# Crystals that contain bismuth, computed elastic constant C44, density, formation energy and minimum optical phonon frequency

This table holds calculated elastic constant C44, density, formation energy and minimum optical phonon frequency for 6 crystals that contain bismuth. The calculations used LDA as implemented in CP2K.

| crystal | structure | C44 (GPa) | density (g/cm³) | formation energy (eV/atom) | min. optical phonon at Γ (cm⁻¹) |
|---|---|---|---|---|---|
| Al3Bi2As | P3m1 | 26.46 | 5.7 | -0.106 | 34 |
| Bi3SbS6 | R3m | 34.35 | 6.5 | -0.368 | 24 |
| BiPTe2S | R3m | 25.53 | 6.7 | -0.076 | 39 |
| Ga2InBi2P | I-4m2 | 27.92 | 6.9 | -0.008 | 25 |
| GeBi2Se4 | R3m | 8.34 | 7.3 | -0.251 | 38 |
| GeBi2Te2Se2 | R-3m | 34.71 | 7.9 | -0.021 | 30 |

A higher minimum optical phonon frequency mostly goes with a lower elastic constant C44 in this table. Compare BiPTe2S and GeBi2Se4: minimum optical phonon frequency 39 cm⁻¹ against 38 cm⁻¹, elastic constant C44 25.53 GPa against 8.34 GPa. Despite the higher minimum optical phonon frequency, BiPTe2S has the higher elastic constant C44.